### Crystals that contain hafnium and their calculated density, density of states near the Fermi level and mean nearest-neighbour distance

For 11 crystals that contain hafnium, the density, density of states near the Fermi level and mean nearest-neighbour distance given in the table were obtained from vdW-DF-cx calculations performed with SIESTA 5.4.2.

```
crystal     structure  density (g/cm³)  DOS within 0.2 eV of the Fermi level (states/eV per atom)  mean nearest-neighbour distance (Å)
Zr3HfSi4           Pm             6.74                                                      0.254                                 2.60
Hf2TiSe6        P-3m1             6.85                                                      0.130                                 2.64
HfCu2SnO4          Cm             7.50                                                      0.179                                 2.10
HfTi2CN2       I4/mmm             8.27                                                      0.368                                 2.12
ZrHf3Si3Ge         Pm             9.38                                                      0.267                                 2.59
HfNb3N4          C2/m             9.64                                                      0.385                                 2.24
Hf2Al3Au         R-3m            10.16                                                      0.701                                 2.78
HfB         rock salt            11.30                                                      0.540                                 2.40
HfTa2SiC2       P-3m1            12.22                                                      0.590                                 2.29
Hf3NbN4          R-3m            12.51                                                      0.335                                 2.24
Hf2Ni          I4/mcm            13.22                                                      1.033                                 2.67
```

A higher density is mostly found in crystals whose density of states near the Fermi level is also higher. Not all pairs follow the trend. For Hf2Al3Au, the density of states near the Fermi level is higher than for Hf3NbN4 (0.701 states/eV per atom against 0.335 states/eV per atom), while the density of Hf2Al3Au (10.16 g/cm³) is lower than that of Hf3NbN4 (12.51 g/cm³). Of all entries, Hf2Ni shows the highest density, 13.22 g/cm³, and Zr3HfSi4 the lowest, 6.74 g/cm³.